The rows hold 12 crystals of space group P3m1. Their formation energy, volume per atom and density are calculated values, obtained with LDA in VASP 6.6.1. Mean atomic mass comes from the formula alone, not from the calculations.

| crystal | formation energy (eV/atom) | mean atomic mass (u) | volume per atom (Å³) | density (g/cm³) |
|---|---|---|---|---|
| CaMn2BiSb | 0.0318 | 96.1 | 23.404 | 6.8 |
| InAgAu3 | −0.0448 | 162.7 | 19.284 | 14.0 |
| TiAl2Ag | −0.0667 | 52.4 | 15.754 | 5.5 |
| Al3CuAg | −0.0921 | 50.5 | 15.594 | 5.4 |
| Al3In3Sb2N4 | −0.2473 | 60.4 | 17.409 | 5.8 |
| Ni2AuPtSi2 | −0.3711 | 94.3 | 13.458 | 11.6 |
| CrMoN2 | −0.8698 | 44.0 | 8.726 | 8.4 |
| TaWSe2S2 | −0.9032 | 97.8 | 18.979 | 8.6 |
| TiVMoN3 | −1.3982 | 39.5 | 9.021 | 7.3 |
| ZrTaNb2N4 | −1.6910 | 64.3 | 10.569 | 10.1 |
| Zr5Hf3N8 | −2.1576 | 69.0 | 11.427 | 10.0 |
| Rb2KTa3O9 | −3.0188 | 59.8 | 12.678 | 7.8 |

The formation energy ranges from −3.0188 eV/atom for Rb2KTa3O9 to 0.0318 eV/atom for CaMn2BiSb. Sort the rows by formation energy, and the volume per atom mostly rises along with it. One exception is CrMoN2. Its formation energy is higher than that of Rb2KTa3O9, −0.8698 eV/atom against −3.0188 eV/atom. Yet its volume per atom is smaller, 8.726 Å³ against 12.678 Å³. Split the table. The 3 crystals that contain tantalum average −1.8710 eV/atom in formation energy, the remaining ones −0.5795 eV/atom. Whether each of these crystals can be made is not shown by such calculations. Some are purely hypothetical.